The table below gives the minimum direct gap, ionisation energy and electron affinity of 10 films with (11-20) faces. I calculated all values with MS2 in VASP. The geometry of each crystal comes from a prior relaxation with PBE.

```
crystal,crystal structure,film,minimum direct gap (eV),ionisation energy (eV),electron affinity (eV)
TiSiC2(11-20),P3m1,9.7 Å,1.2,4.27,3.14
CaCd2As2(11-20),P-3m1,6.7 Å,0.4,4.49,4.13
GeTe(11-20),R3m,8.5 Å,0.8,4.87,4.17
GeSnTeSe(11-20),R3m,8.5 Å,0.9,4.90,4.10
NaAuTe(11-20),P6_3/mmc,9.4 Å,2.2,5.36,3.22
GaInP2(11-20),R3m,8.1 Å,1.9,5.51,3.92
Al5As4P(11-20),R3m,6.0 Å,0.6,5.61,5.04
AlBiO3(11-20),R3c,10.8 Å,2.5,5.82,3.40
Cd2TeSe(11-20),P3m1,4.5 Å,2.4,5.86,3.48
Na2BrCl(11-20),R-3m,10.4 Å,4.4,6.26,1.85
```

Of the crystals in the table, Na2BrCl(11-20) has the highest ionisation energy (6.26 eV) and TiSiC2(11-20) the lowest (4.27 eV). A larger minimum direct gap usually goes together with a higher ionisation energy in this table. The tendency does not hold for TiSiC2(11-20) and Al5As4P(11-20). The minimum direct gap is 1.2 eV for TiSiC2(11-20) and 0.6 eV for Al5As4P(11-20), so it is larger for TiSiC2(11-20), whereas the ionisation energy of TiSiC2(11-20) (4.27 eV) is lower than that of Al5As4P(11-20) (5.61 eV).